### Calculated outward shift of the neighbours and density of states near the Fermi level for point defects in crystals that contain tantalum

The table below contains 19 point defects in crystals that contain tantalum. For each of them it gives the outward shift of the neighbours and density of states near the Fermi level, which were calculated with r2SCAN using the unnamed plane-wave code.

| crystal | crystal structure | defect | mean outward shift of neighbours (Å) | DOS within 0.4 eV of the Fermi level (states/eV per atom) |
|---|---|---|---|---|
| TaNbN2 | P-6m2 | Nb-on-Ta antisite, cell of 48 atoms | 0.015 | 0.164 |
| TaB | rock salt | Ta vacancy, cell of 31 atoms | -0.015 | 0.182 |
| TaNb3VN5 | P3m1 | Nb vacancy (site 1 of 3), cell of 39 atoms | 0.069 | 0.217 |
| HfTa2C3 | Immm | Hf vacancy, cell of 29 atoms | 0.043 | 0.224 |
| Ta2VN3 | P3 | Ta vacancy (site 4 of 4), cell of 35 atoms | 0.062 | 0.245 |
| ZrTa4C5 | R-3m | Zr-on-Ta antisite (site 2 of 2), cell of 40 atoms | 0.049 | 0.278 |
| TaNbP2 | Cm | P-on-Ta antisite (site 1 of 3), cell of 36 atoms | 0.011 | 0.312 |
| TiTaNb2C4 | P2/m | Ti-on-Ta antisite, cell of 32 atoms | -0.010 | 0.321 |
| TiTaSi4 | F222 | Si-on-Ta antisite, cell of 48 atoms | 0.007 | 0.324 |
| ZrHfTaSe6 | – | Se vacancy (next to 1 Hf and 2 Zr), sheet, cell of 26 atoms | 0.388 | 0.387 |
| Ta2SiGe | Pmm2 | Ta-on-Ge antisite, cell of 32 atoms | 0.011 | 0.402 |
| TaW7N8 | Pm | N vacancy (site 8 of 8), cell of 31 atoms | -0.027 | 0.409 |
| TaW2 | Fmmm | Ta-on-W antisite, cell of 36 atoms | 0.012 | 0.497 |
| TiTaSi2 | P-6m2 | Si vacancy, cell of 35 atoms | -0.120 | 0.535 |
| Ti7TaC4 | R3m | Ti vacancy (site 3 of 3), cell of 23 atoms | 0.053 | 0.555 |
| Ta2F | Fmmm | Ta vacancy, cell of 35 atoms | 0.112 | 0.557 |
| Ta2AgSb3 | P-4m2 | Sb vacancy (5-fold site), cell of 23 atoms | 0.088 | 0.567 |
| Sc5Ta5Ge6 | Pm | Ge vacancy (site 1 of 6), cell of 31 atoms | -0.004 | 0.603 |
| TaNbW2 | P2/m | Nb-on-W antisite, cell of 32 atoms | 0.024 | 0.704 |

Knowing the outward shift of the neighbours of a crystal in this set does not tell you much about its density of states near the Fermi level. The mean density of states near the Fermi level is 0.259 states/eV per atom for the 4 crystals that contain nitrogen and 0.430 states/eV per atom for all the others.